We report here the Young's modulus and mean nearest-neighbour distance of 16 crystals of two elements, each calculated with r2SCAN in VASP 6.6.1.

```json
[
  {"crystal": "Th3Y", "structure": "Cu3Au type", "Young's modulus (GPa)": 84, "mean nearest-neighbour distance (Å)": 3.5782},
  {"crystal": "CaTl3", "structure": "Cu3Au type", "Young's modulus (GPa)": 38, "mean nearest-neighbour distance (Å)": 3.4140},
  {"crystal": "YSb", "structure": "rock salt", "Young's modulus (GPa)": 99, "mean nearest-neighbour distance (Å)": 3.1058},
  {"crystal": "CdAg", "structure": "WC type", "Young's modulus (GPa)": 64, "mean nearest-neighbour distance (Å)": 2.9414},
  {"crystal": "ScAs", "structure": "rock salt", "Young's modulus (GPa)": 148, "mean nearest-neighbour distance (Å)": 2.7406},
  {"crystal": "MnPt", "structure": "P4/mmm", "Young's modulus (GPa)": 213, "mean nearest-neighbour distance (Å)": 2.7074},
  {"crystal": "ThC", "structure": "rock salt", "Young's modulus (GPa)": 198, "mean nearest-neighbour distance (Å)": 2.6817},
  {"crystal": "Al3Cu", "structure": "C2/m", "Young's modulus (GPa)": 120, "mean nearest-neighbour distance (Å)": 2.6615},
  {"crystal": "NiPt", "structure": "P4/mmm", "Young's modulus (GPa)": 266, "mean nearest-neighbour distance (Å)": 2.5754},
  {"crystal": "TaSi2", "structure": "P6/mmm", "Young's modulus (GPa)": 140, "mean nearest-neighbour distance (Å)": 2.5592},
  {"crystal": "MnFe", "structure": "P4/mmm", "Young's modulus (GPa)": 418, "mean nearest-neighbour distance (Å)": 2.4305},
  {"crystal": "La2O3", "structure": "R-3c", "Young's modulus (GPa)": 111, "mean nearest-neighbour distance (Å)": 2.3984},
  {"crystal": "CoAs", "structure": "Pnma", "Young's modulus (GPa)": 232, "mean nearest-neighbour distance (Å)": 2.2809},
  {"crystal": "FeSi", "structure": "P2_13", "Young's modulus (GPa)": 409, "mean nearest-neighbour distance (Å)": 2.2567},
  {"crystal": "Si7C", "structure": "P-4m2", "Young's modulus (GPa)": 190, "mean nearest-neighbour distance (Å)": 2.2171},
  {"crystal": "WO", "structure": "Pm-3m", "Young's modulus (GPa)": 309, "mean nearest-neighbour distance (Å)": 2.0638}
]
```

The Young's modulus ranges from 38 GPa for CaTl3 to 418 GPa for MnFe. A higher Young's modulus mostly goes together with a smaller mean nearest-neighbour distance.

Exceptions do occur. MnPt has a higher Young's modulus than La2O3 (213 GPa against 111 GPa), yet its mean nearest-neighbour distance is larger (2.7074 Å against 2.3984 Å). Likewise, NiPt shows a higher Young's modulus than Si7C (266 GPa and 190 GPa, respectively) but a mean nearest-neighbour distance that is larger (2.5754 Å against 2.2171 Å).